The table below lists the phonon-limited resistivity at 300 K, Fermi velocity and electron–phonon coupling constant of 17 crystals of space group R-3m, calculated with PBEsol in the unnamed plane-wave code.

```
crystal	resistivity from phonons at 300 K (μΩ cm)	mean Fermi velocity (×10⁵ m/s)	electron–phonon coupling λ
InAg2	6	11.486	0.38
AlPt	5	9.819	0.24
YHfN2	11	8.965	0.40
ScHfN2	10	8.712	0.40
CuPt	3	7.397	0.14
ZrTaC2	15	7.274	0.52
LaHfN2	16	7.206	0.43
HfTiN2	17	6.660	0.69
HfNbC2	18	6.474	0.55
AuPt	4	6.347	0.19
CoPtO2	4	6.324	0.08
Hf2BC	10	5.982	0.32
Hf2AlC	16	5.455	0.25
Nb2AlC	29	4.156	0.53
HfNbSi2	50	4.027	0.76
Zr2C	22	3.946	0.31
ZrNbSi2	53	3.838	0.66
```

Of all the crystals listed, HfNbSi2 comes out with the largest electron–phonon coupling constant (0.76), while CoPtO2 has the smallest (0.08). The phonon-limited resistivity at 300 K mostly rises along with the electron–phonon coupling constant. It does not hold for ZrTaC2 and Zr2C. Here the crystal with the larger electron–phonon coupling constant, ZrTaC2 (0.52 against 0.31), is also the one whose phonon-limited resistivity at 300 K is lower (15 μΩ cm against 22 μΩ cm).